Crystals that contain sulfur, calculated Fermi velocities

Calculated Fermi velocities of 7 crystals that contain sulfur (PBE, ABINIT). All calculations used structures relaxed earlier with PBEsol. The mean atomic mass column comes from the formula alone.

| crystal | structure | mean Fermi velocity (×10⁵ m/s) | mean atomic mass (u) |
|---|---|---|---|
| Hg2SeS | P4/mmm | 5.88 | 128.1 |
| Nb2PbS | Imm2 | 2.71 | 106.3 |
| Nb2GeS | Imm2 | 3.35 | 72.6 |
| TiMoSeS | P3m1 | 3.79 | 63.7 |
| ZrS | rock salt | 8.21 | 61.6 |
| GeSnCS | R3m | 7.06 | 58.9 |
| CaS3 | Pmm2 | 13.47 | 34.1 |

Crystals with a higher Fermi velocity mostly have a lower mean atomic mass. Hg2SeS is an exception: its Fermi velocity is higher than that of Nb2GeS (5.88 ×10⁵ m/s against 3.35 ×10⁵ m/s), yet its mean atomic mass is higher (128.1 u against 72.6 u). The highest Fermi velocity belongs to CaS3, at 13.47 ×10⁵ m/s. The lowest Fermi velocity belongs to Nb2PbS, at 2.71 ×10⁵ m/s.